SIESTA calculations with PBEsol give the defect formation energy and maximum gap near the Fermi level of the 12 point defects in crystals that contain selenium listed here.

```json
[
  {"crystal": "WSe2", "crystal structure": "–", "defect": "Se-on-W antisite, sheet, cell of 36 atoms", "defect formation energy (eV)": 5.7, "max. gap near the Fermi level (eV)": 0.5},
  {"crystal": "Cd4Se3S", "crystal structure": "Cm", "defect": "Cd vacancy (site 1 of 4), cell of 31 atoms", "defect formation energy (eV)": 3.3, "max. gap near the Fermi level (eV)": 0.9},
  {"crystal": "PtSe2", "crystal structure": "–", "defect": "Pt-on-Se antisite, sheet, cell of 36 atoms", "defect formation energy (eV)": 3.0, "max. gap near the Fermi level (eV)": 1.4},
  {"crystal": "Ga4TeSeS2", "crystal structure": "–", "defect": "Ga vacancy (next to 1 Ga, 2 S and 1 Se), sheet, cell of 31 atoms", "defect formation energy (eV)": 2.6, "max. gap near the Fermi level (eV)": 1.6},
  {"crystal": "ZnBeSe2", "crystal structure": "P3m1", "defect": "Zn vacancy, cell of 35 atoms", "defect formation energy (eV)": 2.6, "max. gap near the Fermi level (eV)": 2.3},
  {"crystal": "Na3SbSe4", "crystal structure": "I-43m", "defect": "Sb-on-Na antisite, cell of 32 atoms", "defect formation energy (eV)": 2.3, "max. gap near the Fermi level (eV)": 0.4},
  {"crystal": "Zn3HgSeS3", "crystal structure": "P3m1", "defect": "Se interstitial, cell of 33 atoms", "defect formation energy (eV)": 1.9, "max. gap near the Fermi level (eV)": 1.2},
  {"crystal": "ScCu3Se3", "crystal structure": "R-3", "defect": "Se interstitial, cell of 29 atoms", "defect formation energy (eV)": 1.7, "max. gap near the Fermi level (eV)": 0.4},
  {"crystal": "MgCdSe2", "crystal structure": "I-42d", "defect": "Cd-on-Mg antisite, cell of 32 atoms", "defect formation energy (eV)": 1.4, "max. gap near the Fermi level (eV)": 1.5},
  {"crystal": "SrSe", "crystal structure": "I4/mmm", "defect": "Se vacancy, +3% biaxial strain in the (001) plane, cell of 31 atoms", "defect formation energy (eV)": 0.8, "max. gap near the Fermi level (eV)": 1.7},
  {"crystal": "Cd3Te2Se", "crystal structure": "Pm", "defect": "Te-on-Se antisite (site 2 of 2), cell of 24 atoms", "defect formation energy (eV)": 0.5, "max. gap near the Fermi level (eV)": 0.6},
  {"crystal": "MgSe", "crystal structure": "rock salt", "defect": "O interstitial, cell of 33 atoms", "defect formation energy (eV)": -1.0, "max. gap near the Fermi level (eV)": 1.9}
]
```

Across the table, the defect formation energy gives little indication of the maximum gap near the Fermi level. Defect energies are for neutral defects, with atoms exchanged with the pure elements.